Results for films with (110) faces: mean nearest-neighbour distance, electron affinity, minimum direct gap and ionisation energy

For 8 films with (110) faces, the mean nearest-neighbour distance, electron affinity, minimum direct gap and ionisation energy were calculated with revPBE, using SIESTA 5.4.2, and are collected in the table.

```
crystal        crystal structure                    film  mean nearest-neighbour distance (Å)  electron affinity (eV)  minimum direct gap (eV)  ionisation energy (eV)
TiO2(110)                   C2/m                  10.7 Å                               1.8379                    4.37                      2.8                     7.1
CdBiS2Br(110)               C2/m                   7.8 Å                               2.6311                    4.06                      2.1                     6.1
BP(110)              zinc blende                   9.6 Å                               1.9556                    4.89                      1.6                     5.5
BeTe(110)            zinc blende                   9.9 Å                               2.4301                    3.66                      2.5                     5.3
CuInS2(110)                I-42d                   7.9 Å                               2.3619                    4.31                      0.8                     5.1
Ga2AsP(110)                    –   8 Å, P at the surface                               2.4279                    3.78                      1.3                     4.9
GaAs(110)                      –  8 Å, As at the surface                               2.4887                    3.59                      1.2                     4.6
Ga2SbAs(110)                   –  8 Å, Sb at the surface                               2.5204                    3.43                      0.8                     4.0
```

Of the listed crystals, CdBiS2Br(110) has the largest mean nearest-neighbour distance, at 2.6311 Å, and TiO2(110) the smallest, at 1.8379 Å. In general, the electron affinity is smaller where the mean nearest-neighbour distance is larger. Not all crystals follow this pattern. For CdBiS2Br(110), the mean nearest-neighbour distance is 2.6311 Å and thus larger than the 2.4301 Å of BeTe(110), while the electron affinity of CdBiS2Br(110) (4.06 eV) is larger than that of BeTe(110) (3.66 eV).